**Crystals of space group R-3m: elastic constant C13, minimum optical phonon frequency, elastic constant C44 and Debye temperature**

The table below lists the elastic constant C13, minimum optical phonon frequency, elastic constant C44 and Debye temperature of 15 crystals of space group R-3m, calculated with PET-OMAD-S in UPET 0.3.1.

| crystal | C13 (GPa) | min. optical phonon at Γ (cm⁻¹) | C44 (GPa) | elastic Debye temperature (K) |
|---|---|---|---|---|
| ZrHf2TaN4 | 201.1 | 90.7 | 195 | 483.8 |
| Nb2V2WC5 | 220.4 | 72.8 | 183 | 637.7 |
| Nb3Ru2N5 | 197.1 | 68.5 | 131 | 561.5 |
| Hf3Si3N8 | 126.0 | −36.9 | 128 | 635.6 |
| Hf3Ge3N8 | 115.7 | 52.5 | 101 | 545.5 |
| ZrHf2N2 | 127.2 | 86.2 | 101 | 420.3 |
| Mg3ZnSn2O8 | 92.8 | 144.1 | 73 | 572.7 |
| InSbTe2 | 28.0 | 63.7 | 34 | 171.9 |
| GaInSb2 | 48.8 | 62.4 | 33 | 174.2 |
| Ag2Bi | 67.4 | 50.9 | 23 | 161.1 |
| GaInSe2 | 38.5 | 84.9 | 23 | 214.3 |
| Sb4C3 | 20.3 | −486.2 | 21 | 280.5 |
| Li3In2 | 6.0 | 99.3 | 20 | 272.0 |
| K2HCl | 10.3 | 90.3 | 12 | 257.4 |
| CdCN2 | 76.6 | 192.1 | 9 | 301.6 |

No clear connection between the elastic constant C44 and the minimum optical phonon frequency can be seen among these crystals. The minimum optical phonon frequency ranges from −486.2 cm⁻¹ for Sb4C3 to 192.1 cm⁻¹ for CdCN2. For the 3 crystals in the table that contain antimony, the mean minimum optical phonon frequency comes to −120.0 cm⁻¹. The remaining crystals have a mean of 83.0 cm⁻¹. In the table of phonon frequencies, a negative value stands for an imaginary frequency. It indicates that the structure is not stable in this form.